Exercise: ionisation energy and band gap of films that contain arsenic

The table lists 11 films that contain arsenic together with their ionisation energy and band gap. All values were calculated with PBE+D4 in VASP. All crystal structures had been optimized with PBEsol before the calculations.

| crystal | crystal structure | film | ionisation energy (eV) | band gap (eV) |
|---|---|---|---|---|
| GaInAsP(11-20) | P3m1 | 4.1 Å | 5.50 | 1.744 |
| LiInAsCl(11-20) | R3m | 4.2 Å | 5.36 | 2.182 |
| GaAlAs2(11-20) | P3m1 | 8.0 Å | 5.34 | 1.432 |
| In2AsP(11-20) | R3m | 4.2 Å | 5.20 | 1.640 |
| GaAs(11-20) | wurtzite | 12.0 Å | 4.99 | 1.130 |
| InAs(110) | – | 9 Å, As at the surface | 4.88 | 0.869 |
| GaIn2SbAs2(11-20) | P3m1 | 8.6 Å | 4.79 | 0.878 |
| In2AsN(110) | – | 9 Å, N at the surface | 4.78 | 0.164 |
| AlBBiAs(11-20) | R3m | 7.9 Å | 4.62 | 0.445 |
| In3Sb2As(010) | Imm2 | 13.5 Å | 4.55 | 0.364 |
| Ga3Sb2As(100) | I-4m2 | 8.4 Å | 4.52 | 0.445 |

The highest ionisation energy in the table belongs to GaInAsP(11-20), at 5.50 eV. The lowest belongs to Ga3Sb2As(100), at 4.52 eV. Next we compare the ionisation energy with the band gap. Crystals with a higher ionisation energy mostly have a larger band gap as well.

In2AsN(110) and Ga3Sb2As(100) run against this tendency. Although In2AsN(110) has the higher ionisation energy (4.78 eV, compared with 4.52 eV for Ga3Sb2As(100)), its band gap of 0.164 eV is smaller than the 0.445 eV of Ga3Sb2As(100). The mean ionisation energy depends on the group. It is 4.62 eV for the 3 crystals that contain antimony. It is 5.08 eV for those that do not.